The table below gives the minimum direct gaps of 9 crystals of space group Cm that contain selenium, calculated with LDA in GPAW 26.7.0 with local orbitals. The crystal structures were relaxed beforehand with a different method, r2SCAN+D3(BJ). Unlike the other columns, the mean atomic mass needs no calculation, since the formula alone fixes it.

| crystal | mean atomic mass (u) | minimum direct gap (eV) |
|---|---|---|
| Al2SeS | 41.2 | 2.15 |
| Ga2SeS | 62.6 | 1.56 |
| Sn2SeS3 | 68.8 | 1.06 |
| MoSeS | 69.0 | 1.44 |
| ZrHfSe3S | 89.8 | 0.31 |
| WMoSe4 | 99.3 | 1.29 |
| Sc4Bi2Te8Se | 113.2 | 0.70 |
| Bi2As4Te8Se | 121.2 | 0.35 |
| Bi2Sb4Te8Se | 133.7 | 0.26 |

Here mean atomic mass and minimum direct gap tend to go in opposite directions: where the mean atomic mass is higher, the minimum direct gap is mostly smaller. The tendency does not hold everywhere. Take Sc4Bi2Te8Se and ZrHfSe3S: Sc4Bi2Te8Se has the higher mean atomic mass, 113.2 u against 89.8 u, but its minimum direct gap of 0.70 eV is larger than the 0.31 eV of ZrHfSe3S. The largest minimum direct gap in the table belongs to Al2SeS, at 2.15 eV, and the smallest to Bi2Sb4Te8Se, at 0.26 eV.